**Computed lattice parameter b, mean nearest-neighbour distance and formation energy for crystals of space group Pmmm that contain selenium**

For each of 16 crystals of space group Pmmm that contain selenium, the table shows the lattice parameter b, mean nearest-neighbour distance and formation energy. These are calculated values (r2SCAN, the unnamed code).

```
crystal       b (Å)  mean nearest-neighbour distance (Å)  formation energy (eV/atom)
Ca3SnSe4       5.98                               2.9741                     -1.8238
Ca3GeSe4       5.88                               2.9153                     -1.7428
NaSc2AgTeSe3   5.68                               2.8087                     -1.2607
Mg2Cd2Te3Se    5.96                               2.9049                     -0.7557
Na3InSe2       5.42                               2.7745                     -0.7420
Mg2Pb2Te3Se    6.26                               3.0474                     -0.7322
Pb4Se3S        6.13                               3.0445                     -0.6790
Cd4Se3S        5.63                               2.7883                     -0.6746
SnPb3Se2S2     6.03                               3.0062                     -0.5988
Pb2TeSe        6.38                               3.1307                     -0.5795
AlInSe2        5.68                               2.6323                     -0.5742
Cd2Pb2Te3Se    6.30                               3.0605                     -0.4646
Sn2Pb2Te3Se    6.39                               3.1497                     -0.4114
Sn4Se3S        5.98                               2.9649                     -0.4033
Zn2Pb2Te3Se    6.18                               2.9856                     -0.2982
Cd2Hg2Te3Se    5.98                               2.9619                     -0.2445
```

The largest mean nearest-neighbour distance belongs to Sn2Pb2Te3Se (3.1497 Å), the smallest mean nearest-neighbour distance to AlInSe2 (2.6323 Å). As a rule, a larger mean nearest-neighbour distance comes with a larger lattice parameter b here, with some exceptions. Compare Cd4Se3S and AlInSe2. The mean nearest-neighbour distance is 2.7883 Å for Cd4Se3S and 2.6323 Å for AlInSe2, so Cd4Se3S has the larger mean nearest-neighbour distance. Still, its lattice parameter b of 5.63 Å is smaller than the 5.68 Å of AlInSe2.